The table lists the maximum atomic spin moment and gap between filled and empty levels of 12 point defects in crystals that contain oxygen, calculated with PBEsol+U in SIESTA. The calculations start from structures previously relaxed with PBEsol.

| crystal | crystal structure | defect | max. spin moment of an atom (μB) | gap between filled and empty levels (eV) |
|---|---|---|---|---|
| Ta3SbO10 | Pm | Ti-doped, cell of 28 atoms | 0.23 | 0.09 |
| Si3GeO8 | C2 | F interstitial, cell of 25 atoms | 0.33 | 0.18 |
| Sr2TiO4 | Immm | O vacancy (site 3 of 3), −0.75% biaxial strain in the (100) plane, cell of 34 atoms | 0.43 | 0.07 |
| PbTiO3 | P4mm | 5.56% Cl | 0.63 | 0.08 |
| MgZnO2 | P3m1 | Cu-doped, cell of 36 atoms | 0.71 | 0.90 |
| TiSiO4 | P321 | 12.5% N | 0.81 | 0.00 |
| Ta3VO10 | Pm | 10% F | 0.97 | 0.00 |
| HfZn2GeO6 | R3 | V-doped, cell of 40 atoms | 1.06 | 0.00 |
| MgCoGeO4 | Imma | Sn-doped, cell of 28 atoms | 2.70 | 1.27 |
| Li2AlFeO4 | Pmn2_1 | S-doped, cell of 32 atoms | 4.09 | 1.95 |
| AlFeBi2O6 | R3 | Zn-doped, cell of 40 atoms | 4.10 | 0.00 |
| La2AlFeO6 | R-3 | Si-doped, cell of 40 atoms | 4.16 | 0.00 |

Ordering the crystals by maximum atomic spin moment does not produce a recognizable trend in the gap between filled and empty levels. S-doped Li2AlFeO4 and Si-doped La2AlFeO6 are close in maximum atomic spin moment (4.09 μB versus 4.16 μB) but differ clearly in gap between filled and empty levels (1.95 eV versus 0.00 eV).